## Calculated band gaps for crystals that contain oxygen

Calculations with MS2 in VASP give the band gaps shown here. The set holds 15 crystals that contain oxygen. Before these calculations, the crystal structures had been relaxed with another method, PBE. One column is different. The mean atomic mass comes from the formula, not from the calculations.

```
crystal	structure	mean atomic mass (u)	band gap (eV)
LuAlO3	R32	49.99	4.6
ZrHfGe2O8	P2	45.25	3.7
LiLaSO	P4/nmm	48.48	3.6
LuYO3	P6_3/mmc	62.37	3.5
Hf3TiO8	C2/m	59.28	2.8
TiGe3O8	C2/m	32.81	2.1
LiNbO3	P4/mbm	29.57	1.9
Ba4PbO5	I4/mmm	83.65	1.1
TiRuPb2O6	P4/mmm	65.93	0.0
RuSO	Cmmm	49.71	0.0
Si2Bi2O	I4/mmm	98.03	0.0
VO2	P4_2/mnm	27.65	0.0
Sr2TiRuO6	P4/mmm	42.02	0.0
Cr3GeO8	Pmmm	29.72	0.0
NaScNb2O6	P4/mmm	34.98	0.0
```

In this table, mean atomic mass and band gap show no clear relation. A mean band gap of 0.0 eV holds for the 3 crystals that contain ruthenium. The remaining crystals average 1.9 eV.